## Computed effective hole mass and elastic constant C12 for crystals that contain silicon

Using VASP 6.6.1 at the r2SCAN level, the effective hole mass and elastic constant C12 were worked out for 10 crystals that contain silicon, as the table shows.

\begin{tabular}{lrrr}
\hline
crystal & structure & hole mass (mₑ) & C12 (GPa) \\
\hline
SiO2 & P4\_12\_12 & 1.86 & 5 \\
SnSiO4 & P-42\_1m & 1.54 & 179 \\
CaSiO3 & cubic perovskite & 0.88 & 170 \\
ZrSiSe4 & I4\_1/amd & 0.86 & 26 \\
NbCoSi & half-Heusler & 0.55 & 127 \\
Cu2HgSiS4 & I-42m & 0.46 & 70 \\
MgSiAs2 & I-42d & 0.26 & 46 \\
Si3Ge & P3m1 & 0.21 & 49 \\
Ga2SiSe & I-42d & 0.20 & 49 \\
In2CdSiAs4 & I-42m & 0.12 & 47 \\
\hline
\end{tabular}

No crystal in the table exceeded the elastic constant C12 of SnSiO4, which came to 179 GPa, and none fell below the 5 GPa of SiO2. In this table, the effective hole mass and the elastic constant C12 showed no clear relation to each other. For the 3 crystals that contain oxygen, the average elastic constant C12 was 118 GPa. The remaining crystals averaged 59 GPa.